Calculations with PBEsol, performed in Quantum ESPRESSO 7.5, provide the band gap, surface energy and mean nearest-neighbour distance of the 8 films with (110) faces that contain potassium tabulated below.

| crystal | crystal structure | film | band gap (eV) | surface energy (J/m²) | mean nearest-neighbour distance (Å) |
|---|---|---|---|---|---|
| KTi2AlO6(110) | Amm2 | 4.3 Å | 3.28 | 0.596 | 1.835 |
| K2SiF6(110) | Fm-3m | 8.6 Å | 6.86 | 0.187 | 1.940 |
| CsK(110) | P4/mmm | 12.2 Å | 0.00 | 0.093 | 4.769 |
| CsKS(110) | half-Heusler | 5.5 Å | 1.82 | 0.169 | 3.122 |
| CsKF2(110) | P4/mmm | 8.6 Å | 4.47 | 0.101 | 2.719 |
| CsK3(110) | P4/mmm | 7.6 Å | 0.00 | 0.101 | 4.486 |
| KF(110) | rock salt | 5.6 Å | 4.50 | 0.448 | 2.587 |
| CsKSiF6(110) | F-43m | 12.1 Å | 6.68 | 0.116 | 1.958 |

The data suggest an inverse link between mean nearest-neighbour distance and surface energy, in the sense that a lower surface energy is mostly found together with a larger mean nearest-neighbour distance. A counterexample is provided by CsKS(110) and CsKF2(110). The former has the larger mean nearest-neighbour distance, 3.122 Å as opposed to 2.719 Å, but the higher surface energy, 0.169 J/m² as opposed to 0.101 J/m².